Results for films that contain oxygen: electron affinity, ionisation energy and band gap

Below are the electron affinity, ionisation energy and band gap for 8 films that contain oxygen. I obtained every value from PBE calculations run in VASP 6.6.1. For the structures I used geometries previously relaxed with PBEsol.

| crystal | crystal structure | film | electron affinity (eV) | ionisation energy (eV) | band gap (eV) |
|---|---|---|---|---|---|
| NbAlO4(100) | C2/m | 17.4 Å | 4.429 | 7.64 | 3.21 |
| LuVO4(001) | I4_1/a | 5.5 Å | 4.420 | 7.38 | 2.96 |
| Cu2O(111) | Pn-3m | 9.8 Å | 4.259 | 4.81 | 0.55 |
| HfTiO4(100) | I-4m2 | 5.8 Å | 4.018 | 6.61 | 2.59 |
| Bi2TeO2(101) | I4/mmm | 11.3 Å | 3.273 | 3.89 | 0.62 |
| MgZnO2(110) | – | 8 Å, Zn at the surface | 3.184 | 4.47 | 1.29 |
| SrCaO4(100) | I422 | 12.1 Å | 1.351 | 3.72 | 2.37 |
| LaOF(11-20) | R-3m | 6.0 Å | 1.153 | 4.51 | 3.36 |

Of the crystals in the table, NbAlO4(100) has the largest electron affinity (4.429 eV) and LaOF(11-20) the smallest electron affinity (1.153 eV). I see a general tendency for a higher ionisation energy to go with a larger electron affinity. The trend fails for LaOF(11-20) and Bi2TeO2(101). LaOF(11-20) leads in ionisation energy, 4.51 eV to 3.89 eV, and yet its electron affinity of 1.153 eV is smaller than the 3.273 eV of Bi2TeO2(101). Although MgZnO2(110) (4.47 eV) and LaOF(11-20) (4.51 eV) are nearly equal in ionisation energy, they differ clearly in electron affinity, with 3.184 eV and 1.153 eV respectively.